# Point defects in crystals that contain niobium compared by defect formation energy and density of states near the Fermi level

The table below lists the defect formation energy and density of states near the Fermi level of 9 point defects in crystals that contain niobium, as calculated with PBEsol in GPAW.

```
crystal,crystal structure,defect,defect formation energy (eV),DOS within 0.4 eV of the Fermi level (states/eV per atom)
TaNb5C6,P-6,"Nb vacancy (site 2 of 4), cell of 35 atoms",6.604,0.35
TaNb3N4,P-6m2,"N vacancy (next to 4 Nb and 2 Ta), cell of 23 atoms",4.808,0.26
ZrHfNb2O8,Pmm2,"O vacancy (site 4 of 6), cell of 23 atoms",4.497,0.33
Ba2ZrNbO6,P4/mmm,"Ba vacancy, cell of 29 atoms",2.989,0.09
TiNb2Al9,C2/m,"Al vacancy (site 2 of 5), cell of 35 atoms",2.875,0.40
Nb2SnC,P6_3/mmc,"Sn vacancy, cell of 31 atoms",1.905,0.51
YNbB4,Pmmm,"Y-on-Nb antisite, cell of 24 atoms",0.868,0.16
NbWSe2S2,–,"Se-on-S antisite (next to 1 Nb and 2 W), sheet, cell of 36 atoms",0.386,0.48
TiNbSi4,Amm2,"Si vacancy (site 1 of 4), cell of 29 atoms",-0.007,0.32
```

The values of the density of states near the Fermi level and of the defect formation energy appear largely unrelated in the present selection. Of all entries, the density of states near the Fermi level is highest for the Sn vacancy in Nb2SnC and lowest for the Ba vacancy in Ba2ZrNbO6, the values being 0.51 states/eV per atom and 0.09 states/eV per atom respectively. Only neutral defects are treated, and the energies assume that atoms are exchanged with the pure elements.